**Calculated elastic constant C44, transverse speed of sound and formation energy of crystals of three elements**

For 12 crystals of three elements, the elastic constant C44, transverse speed of sound and formation energy were calculated with SevenNet-0 using SevenNet, and the results are gathered in the following table.

```
crystal      structure  C44 (GPa)  transverse speed of sound (km/s)  formation energy (eV/atom)
Co2CuAg            R3m         22                             1.929                      0.1772
CuPTe2           P-4m2          3                             1.033                      0.0744
CoWGe            P-62m         61                             1.893                     −0.0866
Co6WMo          P4/mmm        107                             2.714                     −0.1192
TaMoC2           P-3m1        116                             3.192                     −0.1690
Ta3WMo2         P4/mmm         39                             1.674                     −0.2619
HfCu2Si2        I4/mmm         37                             2.031                     −0.4293
ErHgSn    half-Heusler          6                             0.688                     −0.4306
CdPbSe2         P4/mmm         17                             1.802                     −0.4919
ErTaC2            R-3m        113                             2.916                     −0.6344
Ca3GeN           Pm-3m         37                             3.545                     −0.7891
Li3AsO4         I4/mmm         88                             4.436                     −1.7217
```

Of all the crystals listed, TaMoC2 shows the highest elastic constant C44 (116 GPa), while the lowest elastic constant C44 belongs to CuPTe2 (3 GPa). There is a general tendency for the transverse speed of sound to increase along with the elastic constant C44: a higher elastic constant C44 usually goes together with a higher transverse speed of sound. Co6WMo runs against this tendency: its elastic constant C44 of 107 GPa is higher than that of Ca3GeN (37 GPa), yet its transverse speed of sound, 2.714 km/s, is lower than the 3.545 km/s found for Ca3GeN.